Computed density and lattice parameter a for crystals with the bcc structure

For 7 crystals with the bcc structure, the density and lattice parameter a have been calculated with PBE, using VASP 6.6.1. The results are collected in the table below.

| crystal | density (g/cm³) | a (Å) |
|---|---|---|
| Cl | 2.76 | 3.4935 |
| Y | 4.47 | 4.0375 |
| O | 3.42 | 2.4968 |
| Sr | 2.70 | 4.7573 |
| Pb | 10.75 | 3.9946 |
| Te | 7.43 | 3.8499 |
| V | 6.29 | 2.9955 |

A comparison of density and lattice parameter a across the table reveals no clear trend.

The densities here should be read with the fact in mind that PBE usually gives slightly larger volumes than measured, and therefore slightly low densities.